Crystals of two elements: Debye temperature, elastic constant C44, mean nearest-neighbour distance and formation energy

This table holds calculated Debye temperature, elastic constant C44, mean nearest-neighbour distance and formation energy for 15 crystals of two elements. The method was PET-OMat-S, and the program was UPET.

| crystal | structure | elastic Debye temperature (K) | C44 (GPa) | mean nearest-neighbour distance (Å) | formation energy (eV/atom) |
|---|---|---|---|---|---|
| LaSm | R-3m | 142.6 | 12.11 | 3.67 | 0.005 |
| SnSb | rock salt | 207.4 | 13.60 | 3.09 | 0.002 |
| Pd7W | Fm-3m | 326.3 | 103.01 | 2.78 | -0.019 |
| In4Ni | I4_1/a | 181.4 | 14.84 | 2.70 | -0.053 |
| FeW3 | Fm-3m | 296.8 | 113.81 | 2.68 | 0.221 |
| NiMo2 | I4/mmm | 311.8 | 40.15 | 2.66 | 0.210 |
| Al2Pt | I4/mcm | 256.5 | 21.86 | 2.64 | -0.715 |
| NaGe5 | P-42_1m | 280.8 | 21.75 | 2.57 | 0.029 |
| Ni3Pd | Cu3Au type | 416.2 | 108.49 | 2.57 | 0.026 |
| TiFe | CsCl type | 530.0 | 78.12 | 2.56 | -0.425 |
| Sn3P4 | P6_3/m | 206.6 | 15.09 | 2.55 | 0.234 |
| Al2Ni | antifluorite | 406.7 | 38.02 | 2.46 | -0.442 |
| GeSe2 | I-42d | 163.9 | 14.09 | 2.40 | -0.257 |
| Si3P4 | P6_3/m | 440.1 | 33.90 | 2.25 | 0.067 |
| Pt3N | P6_322 | 157.1 | 40.34 | 2.13 | 0.676 |

A higher elastic constant C44 usually goes with a higher Debye temperature in this table. FeW3 goes against this. Its elastic constant C44 is higher than that of Si3P4 (113.81 GPa against 33.90 GPa). Yet its Debye temperature is lower (296.8 K against 440.1 K). One more exception concerns Pt3N and NaGe5. The elastic constant C44 is 40.34 GPa for Pt3N and 21.75 GPa for NaGe5, so it is higher for Pt3N. The Debye temperature is 157.1 K for Pt3N and 280.8 K for NaGe5. So Pt3N has the lower Debye temperature here as well. The Debye temperature is highest for TiFe and lowest for LaSm. The two values are 530.0 K and 142.6 K.